Longitudinal speed of sound and minimum optical phonon frequency of crystals that contain lanthanum

This table covers 14 crystals that contain lanthanum. It gives their longitudinal speed of sound and minimum optical phonon frequency, calculated with PET-OMat-S. The program was UPET.

| crystal | longitudinal speed of sound (km/s) | min. optical phonon at Γ (cm⁻¹) |
|---|---|---|
| La2AlCoO6 (P4/mmm) | 6.90 | 76.81 |
| La3Al2FeO9 (P4/mmm) | 6.83 | 71.74 |
| La2ZnSiO6 (P4/mmm) | 6.47 | -210.14 |
| LaFeSO2 (P4/mmm) | 5.86 | -198.02 |
| La4C2N5 (C2/m) | 5.85 | 88.13 |
| LaYAl2Si2 (Imm2) | 5.81 | 96.65 |
| LaYCo6Sn4 (P6/mmm) | 5.04 | -57.83 |
| LaFeAs2O6 (R3m) | 4.61 | 51.21 |
| LaH2 (fluorite) | 4.47 | 796.14 |
| LiLaCdP2 (Pmmm) | 4.38 | 49.55 |
| La3InN (Pm-3m) | 4.21 | 78.84 |
| La2Ni2Sn (P4/mbm) | 3.54 | 36.10 |
| LaZnCu (Imm2) | 3.27 | 50.61 |
| La2AuPt (Amm2) | 3.09 | 57.44 |

There is no clear link between the minimum optical phonon frequency and the longitudinal speed of sound in these data. The minimum optical phonon frequency ranges from -210.14 cm⁻¹ for La2ZnSiO6 to 796.14 cm⁻¹ for LaH2.

In this table a negative frequency stands for an imaginary one. An imaginary frequency means the structure is not stable in this form.